### Table of ionisation energy and electron affinity for films that contain silicon

This table contains 10 films that contain silicon. Their ionisation energy and electron affinity were not taken from experiment but calculated with PBEsol in VASP.

<table>
<tr><th>crystal</th><th>crystal structure</th><th>film</th><th>ionisation energy (eV)</th><th>electron affinity (eV)</th></tr>
<tr><td>Si3PbC4(11-20)</td><td>P3m1</td><td>8.1 Å</td><td>4.2</td><td>4.1</td></tr>
<tr><td>MgSiAs2(11-20)</td><td>P3m1</td><td>8.0 Å</td><td>4.9</td><td>4.3</td></tr>
<tr><td>MgSiP2(010)</td><td>Pna2_1</td><td>12.1 Å</td><td>5.6</td><td>4.0</td></tr>
<tr><td>In2Si2O7(110)</td><td>C2/m</td><td>5.2 Å</td><td>7.3</td><td>5.2</td></tr>
<tr><td>Si3Ge(100)</td><td>Pmn2_1</td><td>5.8 Å, H-capped</td><td>4.7</td><td>3.4</td></tr>
<tr><td>BeSiP2(11-20)</td><td>R3m</td><td>10.8 Å</td><td>5.3</td><td>5.2</td></tr>
<tr><td>Si5C3(010)</td><td>Cm</td><td>6.4 Å</td><td>4.8</td><td>4.8</td></tr>
<tr><td>ZnSiCS(11-20)</td><td>R3m</td><td>8.2 Å</td><td>4.9</td><td>4.1</td></tr>
<tr><td>SiGeSnN4(010)</td><td>P2_1/m</td><td>7.8 Å</td><td>5.7</td><td>5.5</td></tr>
<tr><td>Ca4SiGe(101)</td><td>P4/mmm</td><td>4.1 Å</td><td>2.8</td><td>2.2</td></tr>
</table>

The ionisation energy ranges from 2.8 eV for Ca4SiGe(101) to 7.3 eV for In2Si2O7(110). A tendency is seen for the electron affinity to be larger where the ionisation energy is higher.

One deviation is found for MgSiP2(010) and Si5C3(010). The ionisation energy is 5.6 eV for MgSiP2(010) and 4.8 eV for Si5C3(010), while the electron affinity is 4.0 eV and 4.8 eV, so the electron affinity of MgSiP2(010) is smaller despite its higher ionisation energy. Although the ionisation energy is almost equal for MgSiP2(010) and SiGeSnN4(010), at 5.6 eV and 5.7 eV, the electron affinity differs markedly: 4.0 eV for MgSiP2(010) against 5.5 eV for SiGeSnN4(010).